VASP calculations with PW91 give the work function and density of states near the Fermi level of the 11 films with (110) faces listed here. Before these calculations, each structure was relaxed with PBEsol.

| crystal | crystal structure | film | work function (eV) | DOS within 0.2 eV of the Fermi level (states/eV per atom) |
|---|---|---|---|---|
| MgTi(110) | CsCl type | 11.8 Å | 4.02 | 1.5 |
| RuO2(110) | I4_1/amd | 4.0 Å | 4.65 | 1.3 |
| ScAg(110) | CsCl type | 7.2 Å | 3.54 | 1.2 |
| TiCuRu2(110) | P4/mmm | 8.7 Å | 4.51 | 1.1 |
| Nb2GaRh(110) | Pmmm | 6.9 Å | 4.70 | 0.8 |
| TiNbGe4(110) | F222 | 8.6 Å | 4.11 | 0.7 |
| WSiGe(110) | I4mm | 11.5 Å | 4.36 | 0.6 |
| TiSiGe(110) | F222 | 8.4 Å | 4.04 | 0.6 |
| CoSi2(110) | fluorite | 11.3 Å | 4.91 | 0.5 |
| ZrHfN2(110) | P4/mmm | 9.0 Å | 2.14 | 0.4 |
| Li2InPd(110) | F-43m | 4.5 Å | 3.66 | 0.4 |

Sorting by density of states near the Fermi level reveals no consistent pattern in the work function. A mean density of states near the Fermi level of 0.6 states/eV per atom holds for the 3 crystals that contain silicon, compared with 0.9 states/eV per atom for the others.